## Survey of crystals that contain thallium: maximum atomic spin moment and volume per atom

For 18 crystals that contain thallium, the maximum atomic spin moment and volume per atom were calculated with PBE+U, using VASP 6.6.1. The table collects the results.

| crystal | max. spin moment of an atom (μB) | volume per atom (Å³) |
|---|---|---|
| Rb2VTlO4 (P2_1/m) | 0.00 | 21.6 |
| VTlSbO4 (P4_322) | 0.00 | 16.4 |
| SrTlNiF6 (P-31c) | 1.85 | 16.6 |
| Na4VTlO4 (Pmmn) | 1.85 | 16.9 |
| VCrTlO5 (Pmn2_1) | 2.08 | 18.4 |
| GaTlCo4O7 (P6_3/mmc) | 2.69 | 12.6 |
| V2MnTl2O8 (P4bm) | 2.79 | 17.7 |
| HfTlCoF7 (Cmcm) | 2.81 | 14.9 |
| CrTlO3 (Pnma) | 2.92 | 11.7 |
| Cs2MnTl2O4 (P2_1/m) | 2.98 | 23.6 |
| Cr2Tl3SbO6 (C2/m) | 2.99 | 16.3 |
| Tl3CoF6 (I4/mmm) | 3.24 | 19.0 |
| Mn4TlSbO9 (C2/m) | 4.01 | 14.0 |
| Ba2MnTl2O6 (I4/mmm) | 4.14 | 16.6 |
| TlCdFeF6 (P-31c) | 4.41 | 15.8 |
| EuHfTlF7 (Cmcm) | 6.74 | 18.6 |
| Eu2InTl2 (Pbam) | 6.76 | 33.4 |
| GdTl9Te6 (I4/m) | 6.89 | 34.4 |

The volume per atom hardly separates VTlSbO4 from Ba2MnTl2O6 (16.4 Å³ against 16.6 Å³). Their maximum atomic spin moments, 0.00 μB and 4.14 μB, differ clearly. In this table, the volume per atom and the maximum atomic spin moment show no clear relation. Averaged over the 5 crystals that contain vanadium, the maximum atomic spin moment is 1.34 μB. For the remaining crystals it is 4.03 μB.